**Crystals of three elements compared by mean nearest-neighbour distance and Fermi velocity**

The 13 crystals of three elements in this table are compared by mean nearest-neighbour distance and Fermi velocity. The calculations used RPBE and were run in the unnamed code.

| crystal | structure | mean nearest-neighbour distance (Å) | mean Fermi velocity (×10⁵ m/s) |
|---|---|---|---|
| NbW2Mo | Pmmm | 2.781 | 7.4 |
| NiAg2Ru | P4/mmm | 2.740 | 2.9 |
| NiPt2Ru | P4/mmm | 2.664 | 2.5 |
| Al2NiRu | P4/mmm | 2.577 | 5.2 |
| VCo2Si | Heusler | 2.474 | 2.1 |
| CrCo2Si | Heusler | 2.458 | 2.0 |
| FeCo2Si | Heusler | 2.457 | 3.4 |
| HfMoN2 | P-6m2 | 2.214 | 2.6 |
| ZrMoN2 | P-6m2 | 2.209 | 2.4 |
| TiMoN2 | P-6m2 | 2.157 | 2.4 |
| Ti2CN | R-3m | 2.155 | 5.8 |
| V2CN | R-3m | 2.060 | 3.7 |
| ZrTiH2 | Pmmm | 1.942 | 2.8 |

In this set of crystals, Fermi velocity and mean nearest-neighbour distance appear to be unrelated. The Fermi velocity is highest for NbW2Mo (7.4 ×10⁵ m/s) and lowest for CrCo2Si (2.0 ×10⁵ m/s).